The table below lists the band gap, effective electron mass and mean nearest-neighbour distance of 7 crystals of space group P3m1. All values were calculated with PBE in GPAW 26.7.0. Band gaps calculated with PBE are usually smaller than measured ones.

```
crystal     band gap (eV)  electron mass (mₑ)  mean nearest-neighbour distance (Å)
ZnBeHgTe3             0.5                 0.1                                2.596
Be2CdHgSe4            0.7                 0.1                                2.354
NaAlS2                0.7                 0.3                                2.314
LiCrAsCl              0.8                 1.0                                2.568
ZnPb2S3               0.9                 0.6                                2.578
Ba2SeO                1.9                 0.4                                2.732
BaTi3Pb2O9            2.5                 1.6                                2.021
```

The band gap and the effective electron mass mostly move in the same direction. A crystal with a larger band gap usually also has a larger effective electron mass. One exception: Ba2SeO has a larger band gap than LiCrAsCl (1.9 eV against 0.8 eV), while the effective electron mass of Ba2SeO is smaller (0.4 mₑ against 1.0 mₑ). The largest band gap in the table belongs to BaTi3Pb2O9 (2.5 eV), and the smallest belongs to ZnBeHgTe3 (0.5 eV).